The table lists the densities of states near the Fermi level of 7 crystals that contain nickel, calculated with r2SCAN+SOC in VASP. Structural relaxation preceded these calculations and was carried out with PBEsol. The mean atomic mass is derived from the formula of each crystal and is not a calculated quantity.

| crystal | structure | DOS within 0.2 eV of the Fermi level (states/eV per atom) | mean atomic mass (u) |
|---|---|---|---|
| NiPt | P4/mmm | 1.0 | 126.9 |
| MgNi2Sb | Heusler | 0.4 | 65.9 |
| FeNiPd2 | P2/m | 0.7 | 81.8 |
| MgInNi2 | Heusler | 0.6 | 64.1 |
| NiSe | NiAs type | 0.6 | 68.8 |
| FeNiPt2 | P2/m | 0.7 | 126.2 |
| Mn2FeNi | P2/m | 1.2 | 56.1 |

At 1.2 states/eV per atom, the density of states near the Fermi level of Mn2FeNi is the highest in the set. That of MgNi2Sb, 0.4 states/eV per atom, is the lowest. Sorting by the mean atomic mass does not bring the density of states near the Fermi level into any recognizable order.